## Table of defect formation energy, maximum shift of a host atom and maximum gap near the Fermi level for oxygen interstitials

The table below lists the defect formation energy, maximum shift of a host atom and maximum gap near the Fermi level of 11 oxygen interstitials, all calculated with r2SCAN+D3(BJ)-ATM in the unnamed code.

| crystal | crystal structure | defect | defect formation energy (eV) | max. shift of a host atom (Å) | max. gap near the Fermi level (eV) |
|---|---|---|---|---|---|
| AlP | wurtzite | O interstitial, cell of 49 atoms | -1.8 | 0.4 | 2.09 |
| PtSnSe2S2 | P3m1 | O interstitial, cell of 25 atoms | -0.8 | 0.5 | 0.68 |
| Be4CdSe2S3 | R3m | O interstitial, cell of 41 atoms | -0.2 | 0.4 | 2.19 |
| Zn5Cd2Se2S5 | R3m | O interstitial, cell of 43 atoms | 0.3 | 0.6 | 1.77 |
| CdO | P4_2/mnm | O interstitial, cell of 33 atoms | 0.9 | 0.9 | 0.37 |
| Ga4CdO7 | C2/c | O interstitial, cell of 25 atoms | 1.7 | 0.8 | 2.71 |
| MoS2 | P6_3/mmc | O interstitial, cell of 25 atoms | 1.7 | 0.8 | 0.89 |
| GeO2 | P3_221 | O interstitial, cell of 28 atoms | 2.0 | 0.9 | 3.31 |
| GeSnO4 | Cmmm | O interstitial, cell of 25 atoms | 2.2 | 0.7 | 2.11 |
| AlGa2InO6 | R3 | O interstitial, cell of 41 atoms | 2.5 | 0.7 | 2.98 |
| CaF2 | fluorite | O interstitial, cell of 25 atoms | 3.4 | 1.6 | 4.29 |

Splitting the table into the 3 crystals that contain selenium and the rest gives mean values of maximum shift of a host atom of 0.5 Å and 0.8 Å, respectively. Moving to entries with a higher defect formation energy, one usually finds that the maximum shift of a host atom is larger as well. Compared with the O interstitial in CdO, the O interstitial in GeSnO4 has a higher defect formation energy (2.2 eV vs. 0.9 eV) and still a smaller maximum shift of a host atom (0.7 Å vs. 0.9 Å), contrary to the trend. For each defect, the energy refers to a neutral defect and to atoms exchanged with the pure elements.